The following 8 crystals that contain scandium were calculated with PBEsol in GPAW, and the table gives their effective electron mass and band gap. Mean atomic masses follow from the formula of each crystal and are not results of the calculations.

```
crystal      structure  mean atomic mass (u)  electron mass (mₑ)  band gap (eV)
Sc2TaNbO8         Pnc2                 40.98                1.68          2.943
ScZnInC2         P-4m2                 49.84                0.22          0.398
ScAlAs2          P-4m2                 55.45                0.46          0.804
ScAlBi2O6       P4/mmm                 58.59                0.16          0.868
KScSn2O6          Amm2                 41.75                0.24          1.269
YScTa2O8            P1                 51.98                2.05          3.270
ScIn3N4             Cm                 55.68                0.12          0.720
YScAl2In2N6       P3m1                 41.79                0.52          1.403
```

The largest band gap in the table belongs to YScTa2O8 (3.270 eV), the smallest to ScZnInC2 (0.398 eV). Crystals with a larger band gap tend to have a larger effective electron mass as well, though not in every case. The tendency does not hold for ScAlBi2O6 compared with ScZnInC2. With a larger band gap (0.868 eV, against 0.398 eV for ScZnInC2), ScAlBi2O6 has a smaller effective electron mass, 0.16 mₑ against 0.22 mₑ. A mean band gap of 2.087 eV is found for the 4 crystals that contain oxygen, and one of 0.831 eV for the rest.